# Crystals that contain oxygen: band gaps

For 14 crystals that contain oxygen, the table gives the band gaps obtained from PBE calculations in CP2K 2026.2. Mean atomic masses in the table follow directly from the formulas and are not results of the calculations.

```
crystal     structure  band gap (eV)  mean atomic mass (u)
La2PdO4        I4/mmm            0.0                 64.03
SrHfO3           Cmcm            4.0                 62.82
BaZr2PbO6      P4/mmm            3.3                 62.30
NaZr2BiO6      P4/mmm            1.8                 51.04
Re2MoO9        P4/mmm            0.0                 51.03
Nb2PbAs2O9     I4/mmm            1.4                 49.06
Sr2RuO4        I4/mmm            0.0                 48.62
HfTiO4             Cm            3.0                 48.39
TaAlO4           R-3m            1.9                 45.32
CaTi2ZnO6      P4/mmm            0.8                 29.72
MgGeO3         I4/mcm            2.1                 28.99
MnSiCO             Cm            1.3                 27.76
LiVSO            P3m1            0.0                 26.49
Mg2SO          P4/mmm            2.9                 24.17
```

Nearly equal in mean atomic mass, at 48.62 u and 48.39 u, Sr2RuO4 and HfTiO4 still differ clearly in band gap, at 0.0 eV and 3.0 eV. For these crystals, knowing the mean atomic mass says little about the band gap.